# Minimum direct gap and lattice parameter a of crystals with the wurtzite structure

The minimum direct gap and lattice parameter a given here for 10 crystals with the wurtzite structure are results of optB88-vdW calculations run in VASP. The mean atomic mass column is derived from the formula, not from the calculations.

<table>
<tr><th>crystal</th><th>minimum direct gap (eV)</th><th>mean atomic mass (u)</th><th>a (Å)</th></tr>
<tr><td>InP</td><td>0.369</td><td>73</td><td>4.1992</td></tr>
<tr><td>CdS</td><td>0.990</td><td>72</td><td>4.1848</td></tr>
<tr><td>LiI</td><td>4.386</td><td>67</td><td>4.5204</td></tr>
<tr><td>SiGe</td><td>0.419</td><td>50</td><td>3.9383</td></tr>
<tr><td>ZnS</td><td>2.017</td><td>49</td><td>3.8342</td></tr>
<tr><td>GeC</td><td>2.640</td><td>42</td><td>3.2707</td></tr>
<tr><td>LiCl</td><td>5.935</td><td>21</td><td>3.8952</td></tr>
<tr><td>SiC</td><td>4.081</td><td>20</td><td>3.0918</td></tr>
<tr><td>BeO</td><td>7.744</td><td>13</td><td>2.7067</td></tr>
<tr><td>BN</td><td>8.349</td><td>12</td><td>2.5534</td></tr>
</table>

Among these crystals, the lattice parameter a is largest for LiI (4.5204 Å) and smallest for BN (2.5534 Å). In general, the mean atomic mass is higher where the lattice parameter a is larger. LiI has a larger lattice parameter a than InP, 4.5204 Å against 4.1992 Å. Its mean atomic mass is nevertheless lower, 67 u against 73 u. Although SiGe and LiCl are close in lattice parameter a (3.9383 Å against 3.8952 Å), their mean atomic masses are 50 u and 21 u.